Films with (0001) faces, calculated electron affinity, minimum direct gap and mean nearest-neighbour distance

The table below lists the electron affinity, minimum direct gap and mean nearest-neighbour distance of 19 films with (0001) faces, calculated at the LDA level with VASP.

| crystal | crystal structure | film | electron affinity (eV) | minimum direct gap (eV) | mean nearest-neighbour distance (Å) |
|---|---|---|---|---|---|
| Bi(0001) | R-3m | 3.8 Å | 4.467 | 0.46 | 3.0535 |
| Te(0001) | P3_121 | 11.9 Å | 5.190 | 0.47 | 3.0386 |
| Si3F(0001) | – | 10 Å, H-capped, F at the surface | 6.064 | 0.89 | 1.9746 |
| Ag3AuS2(0001) | R32 | 8.2 Å | 5.207 | 1.07 | 2.3234 |
| Si15As2N18(0001) | – | 7 Å, As at the surface | 4.347 | 1.22 | 1.7805 |
| Si15Sb2N18(0001) | – | 7 Å, Sb at the surface | 3.932 | 1.49 | 1.7856 |
| CdSnO3(0001) | – | 15 Å, Cd at the surface | 5.113 | 1.54 | 2.0703 |
| Si15P2N18(0001) | – | 7 Å, P at the surface | 4.626 | 1.66 | 1.7057 |
| SrCd2Sn3O9(0001) | – | 15 Å, Sr at the surface | 1.770 | 1.71 | 2.0837 |
| GaInO3(0001) | R-3 | 14.0 Å | 4.577 | 1.83 | 1.9693 |
| Al3InO6(0001) | – | 9 Å, In at the surface | 2.771 | 1.92 | 1.8236 |
| GeO2(0001) | P3_221 | 5.6 Å | 6.184 | 2.14 | 1.6936 |
| Si3N4(0001) | P6_3/m | 5.8 Å | 4.126 | 2.28 | 1.6563 |
| MgSnO3(0001) | R-3 | 9.3 Å | 3.149 | 3.29 | 1.9744 |
| KLiNb2O6(0001) | – | 9 Å, K at the surface | 0.471 | 3.37 | 1.9572 |
| Al3GaO6(0001) | – | 9 Å, Ga at the surface | 2.640 | 3.90 | 1.8067 |
| LaCl3(0001) | P6_3/m | 10.8 Å | 3.119 | 3.93 | 2.7932 |
| LiNbO3(0001) | R-3 | 18.5 Å | 3.008 | 3.95 | 1.9146 |
| NaLiNb2O6(0001) | – | 9 Å, Na at the surface | 1.163 | 4.02 | 1.9297 |

There is a general tendency for the electron affinity to be smaller where the minimum direct gap is larger. This does not hold for every pair. GeO2(0001) has the larger minimum direct gap (2.14 eV against 0.46 eV for Bi(0001)), yet its electron affinity is larger: 6.184 eV against 4.467 eV. Averaged over the 3 crystals that contain niobium, the electron affinity is 1.547 eV. For the others the mean is 4.205 eV.